**Distance to the site's neighbours and change in volume per atom of point defects in crystals that contain nickel**

The table lists the distance to the site's neighbours and change in volume per atom of 15 point defects in crystals that contain nickel, all calculated with PET-OMat-S in UPET.

| crystal | crystal structure | defect | mean distance to neighbours (Å) | change in volume (%) |
|---|---|---|---|---|
| KNiF3 | cubic perovskite | 16.7% O | 1.9403 | 0.4 |
| NiCuO4 | Imma | Ga-doped, cell of 24 atoms | 2.0046 | 1.7 |
| FeNiB2 | Pmc2_1 | 6.25% S | 2.0360 | 2.9 |
| AlNi | Cmmm | 6.25% Mn, +1.6% biaxial strain in the (110) plane | 2.5079 | 0.2 |
| MnFe3Ni2 | P4/mmm | 12.5% Cu | 2.5250 | 0.5 |
| MnFeCo3Ni3 | P4mm | 8.33% Pd | 2.5561 | 1.6 |
| Fe2Co3Ni3 | Pmmm | 16.7% Pt | 2.5640 | 3.4 |
| NiSbS | P2_13 | Al-doped, cell of 24 atoms | 2.5969 | 2.6 |
| Co2NiIr | P3m1 | 25% Li | 2.5979 | 0.3 |
| Fe2CoNi | P4/mmm | 12.5% Zn | 2.6483 | 0.5 |
| CoNiSiGe | Pmn2_1 | 25% Ga | 2.6499 | 4.7 |
| ThNi2Ge2 | I4/mmm | Pb-doped, +0.75% biaxial strain in the (001) plane, cell of 25 atoms | 2.6767 | 1.8 |
| Al3Ni2 | P-3m1 | Ga-doped, cell of 30 atoms | 2.6839 | 0.0 |
| NiPt3Si4 | Pm | 6.25% Sb | 2.7155 | 2.4 |
| Rb2ZnNiCl6 | P-3m1 | Ba-doped, cell of 30 atoms | 3.5490 | -2.0 |

Ba-doped Rb2ZnNiCl6 has the largest distance to the site's neighbours in the table, 3.5490 Å, while KNiF3 with 16.7% O has the smallest, 1.9403 Å. There is no clear pattern between change in volume per atom and distance to the site's neighbours across these crystals.